For 9 hydrogen interstitials, the defect formation energy and density of states near the Fermi level given here were computed with PBEsol, using GPAW.

```
crystal     crystal structure                            defect  defect formation energy (eV)  DOS within 0.4 eV of the Fermi level (states/eV per atom)
HfB2                   P6/mmm  H interstitial, cell of 25 atoms                           1.6                                                        0.1
AlCuTe2                  R-3m  H interstitial, cell of 29 atoms                           0.7                                                        0.4
Ge3Sn                     R3m  H interstitial, cell of 29 atoms                           1.1                                                        0.2
IrO2                 P4_2/mnm  H interstitial, cell of 25 atoms                           0.1                                                        0.4
ZnPd                   P4/mmm  H interstitial, cell of 33 atoms                           0.7                                                        0.2
Ga2InSbAs2               P3m1  H interstitial, cell of 25 atoms                           1.2                                                        0.1
Nb5Te4                   I4/m  H interstitial, cell of 28 atoms                          -0.2                                                        0.6
Ti3TaSi4                 Pmmm  H interstitial, cell of 33 atoms                           0.6                                                        0.6
Ba3Sr                P6_3/mmc  H interstitial, cell of 25 atoms                          -0.7                                                        1.6
```

Crystals with a higher defect formation energy tend to have a lower density of states near the Fermi level, though the trend is not strict. Among the crystals that break the pattern are the H interstitial in Ti3TaSi4 and the H interstitial in IrO2, where a higher defect formation energy for the H interstitial in Ti3TaSi4 (0.6 eV against 0.1 eV) goes with a higher density of states near the Fermi level (0.6 states/eV per atom against 0.4 states/eV per atom). At 1.6 eV, the defect formation energy of the H interstitial in HfB2 is the highest listed, whereas that of the H interstitial in Ba3Sr, at -0.7 eV, is the lowest. The energies listed are for neutral defects, with atoms exchanged against the pure elements.